Collected here are 6 crystals with the fluorite structure together with their transverse speed of sound, Poisson's ratio and maximum zone-centre phonon frequency without LO shift, as calculated in CP2K with PBE.

```
crystal  transverse speed of sound (km/s)  Poisson's ratio  max. phonon at Γ, no LO shift (cm⁻¹)
CaH2                                4.314           0.2006                                 941.0
SrH2                                2.980           0.2077                                 844.0
LuH2                                2.576           0.2311                                1178.2
CeO2                                3.078           0.3300                                 396.6
PtSn2                               1.576           0.3707                                 135.6
TiAl2                               1.587           0.4517                                 316.3
```

- The highest maximum zone-centre phonon frequency without LO shift belongs to LuH2 (1178.2 cm⁻¹) and the lowest to PtSn2 (135.6 cm⁻¹).
- On the whole, the maximum zone-centre phonon frequency without LO shift is lower where the Poisson's ratio is higher, although the rule is not strict.
- Not every pair fits, however. Compared with CaH2, LuH2 has the higher Poisson's ratio, 0.2311 against 0.2006, and still its maximum zone-centre phonon frequency without LO shift of 1178.2 cm⁻¹ is higher than the 941.0 cm⁻¹ of CaH2.
- If we separate the 3 crystals that contain hydrogen from the rest, their mean maximum zone-centre phonon frequency without LO shift is 987.7 cm⁻¹, compared with 282.8 cm⁻¹ for the rest.